The following minimum direct gaps of 15 crystals that contain selenium were calculated with GPAW at the r2SCAN level. All crystal structures are those relaxed with rev-vdW-DF2 before the present runs. The mean atomic mass needs no calculation of the crystal and is derived from the formula alone.

| crystal | structure | minimum direct gap (eV) | mean atomic mass (u) |
|---|---|---|---|
| Pb4TeSe2S | Pm | 0.57 | 143.3 |
| WTeSe | P-6m2 | 0.66 | 130.1 |
| W3MoTe4Se4 | P3m1 | 0.65 | 122.8 |
| Mo4Te7Se | P3m1 | 0.65 | 113.0 |
| Hf4Se7S | P3m1 | 1.54 | 108.2 |
| GeBiSb3Se7 | P3m1 | 0.20 | 100.0 |
| WMoSe4 | P-6m2 | 1.36 | 99.3 |
| WSeS | P-3m1 | 1.85 | 98.3 |
| Ge3SnTe2Se2 | Pm | 0.75 | 93.7 |
| CrWSe4 | P-6m2 | 0.50 | 92.0 |
| WMo3Se7S | P3m1 | 0.99 | 88.0 |
| MoSe2 | P6_3/mmc | 1.50 | 84.6 |
| AlGe2SbSe5 | P3m1 | 0.68 | 76.5 |
| GeSe | R3m | 0.51 | 75.8 |
| TiSn2Se4S2 | P3m1 | 0.45 | 73.9 |

The minimum direct gaps span 0.20 eV (GeBiSb3Se7) to 1.85 eV (WSeS). Knowing the mean atomic mass of a crystal here says little about its minimum direct gap. The mean atomic mass barely separates GeBiSb3Se7 (100.0 u) from WMoSe4 (99.3 u). The minimum direct gap does: 0.20 eV against 1.36 eV.